Calculated surface energy and mean nearest-neighbour distance across films with (110) faces

The table below lists surface energy and mean nearest-neighbour distance for 7 films with (110) faces, all calculated with PET-OMAD-S in UPET 0.3.1.

```
crystal       crystal structure    film  surface energy (J/m²)  mean nearest-neighbour distance (Å)
InAu(110)                P4/mmm  13.0 Å                    0.5                                2.886
Ta2AlCu(110)               Pmmm   6.9 Å                    2.1                                2.727
NbMo(110)             CsCl type  11.3 Å                    2.7                                2.709
RhIr(110)                  Pmmm   4.4 Å                    2.3                                2.580
NbP(110)                 I4_1md  10.6 Å                    2.4                                2.471
RuSi(110)             CsCl type   8.3 Å                    1.8                                2.464
Zn2GeO4(110)              I-42d   7.6 Å                    0.9                                1.806
```

There is no obvious pattern linking the surface energy to the mean nearest-neighbour distance in these results. The largest mean nearest-neighbour distance in the table belongs to InAu(110) (2.886 Å), the smallest to Zn2GeO4(110) (1.806 Å).